Density, density of states near the Fermi level and formation energy of crystals of three elements

Values of density, density of states near the Fermi level and formation energy for 9 crystals of three elements follow. They were calculated with r2SCAN in VASP 6.6.1.

\begin{tabular}{lrrrr}
\hline
crystal & structure & density (g/cm³) & DOS within 0.2 eV of the Fermi level (states/eV per atom) & formation energy (eV/atom) \\
\hline
Ta2NbN3 & P-6m2 & 12.69 & 0.0 & -1.3627 \\
Nb2AgRu & P4/mmm & 9.79 & 0.9 & 0.0331 \\
AlCuPd2 & Heusler & 9.26 & 0.4 & -0.6363 \\
CoPt2Si6 & Immm & 7.77 & 0.2 & -0.4516 \\
Cu4SnAs4 & P-43m & 6.06 & 0.5 & 0.1382 \\
Al6CoPt & P-6m2 & 5.85 & 0.3 & -0.4579 \\
In5As4N & R3m & 5.72 & 0.1 & -0.1881 \\
Cu2GeO4 & I-42m & 5.39 & 0.4 & -1.0668 \\
ZrSnSe4 & Cmmm & 5.37 & 0.1 & -0.8299 \\
\hline
\end{tabular}

Ta2NbN3 has the highest density (12.69 g/cm³), ZrSnSe4 the lowest density (5.37 g/cm³). Across the table, density of states near the Fermi level and density vary without a clear relation.